**Density of states near the Fermi level, work function and mean nearest-neighbour distance of selected films with (110) faces**

The density of states near the Fermi level, work function and mean nearest-neighbour distance of 8 films with (110) faces were calculated with PBE, using VASP, and are collected in the table.

| crystal | crystal structure | film | DOS within 0.2 eV of the Fermi level (states/eV per atom) | work function (eV) | mean nearest-neighbour distance (Å) |
|---|---|---|---|---|---|
| NbC(110) | zinc blende | 10.3 Å | 0.5 | 3.85 | 2.050 |
| ZnCu(110) | CsCl type | 10.5 Å | 0.3 | 4.71 | 2.555 |
| FePd(110) | P4/mmm | 11.5 Å | 0.9 | 4.53 | 2.627 |
| LiPd2Sb(110) | Heusler | 6.8 Å | 0.4 | 4.21 | 2.653 |
| Ti2Zn(110) | I4/mmm | 10.6 Å | 1.4 | 4.23 | 2.723 |
| ScInCu2(110) | Heusler | 6.8 Å | 0.7 | 4.12 | 2.761 |
| CdTe(110) | rock salt | 12.9 Å | 0.3 | 4.90 | 2.918 |
| SrAg2(110) | – | 8 Å, Ag at the surface | 0.5 | 3.24 | 2.959 |

The extremes of mean nearest-neighbour distance are SrAg2(110) with 2.959 Å and NbC(110) with 2.050 Å. In this table the work function and the mean nearest-neighbour distance show no clear relation.